Bulk modulus, Drude plasma energy and product of resistivity and mean free path across a set of crystals that contain molybdenum

Using Quantum ESPRESSO at the PBE level, we computed the bulk modulus, Drude plasma energy and product of resistivity and mean free path of 6 crystals that contain molybdenum. The table collects these results. The mean atomic mass in the table is not a result of the calculations. It follows from the formula alone.

\begin{tabular}{lrrrrr}
\hline
crystal & structure & bulk modulus (GPa) & Drude plasma energy (eV) & resistivity × mean free path (×10⁻¹⁶ Ω m²) & mean atomic mass (u) \\
\hline
ZrMoN2 & P-6m2 & 276.38 & 3.2 & 14.603 & 54 \\
MoN & WC type & 349.35 & 7.6 & 5.594 & 55 \\
FeMo & CsCl type & 210.88 & 5.6 & 7.949 & 76 \\
NbMo & CsCl type & 217.42 & 8.2 & 6.395 & 94 \\
AgMo3 & Cu3Au type & 221.94 & 6.6 & 7.624 & 99 \\
InMo & CsCl type & 146.22 & 6.0 & 7.356 & 105 \\
\hline
\end{tabular}

Crystals with a larger product of resistivity and mean free path mostly have a lower Drude plasma energy, although this is a tendency rather than a strict rule. The tendency does not hold for NbMo and MoN. The product of resistivity and mean free path of NbMo is larger, 6.395 ×10⁻¹⁶ Ω m² against 5.594 ×10⁻¹⁶ Ω m², but its Drude plasma energy, 8.2 eV, is higher than that of MoN, 7.6 eV. The Drude plasma energy is highest for NbMo, at 8.2 eV, and lowest for ZrMoN2, at 3.2 eV.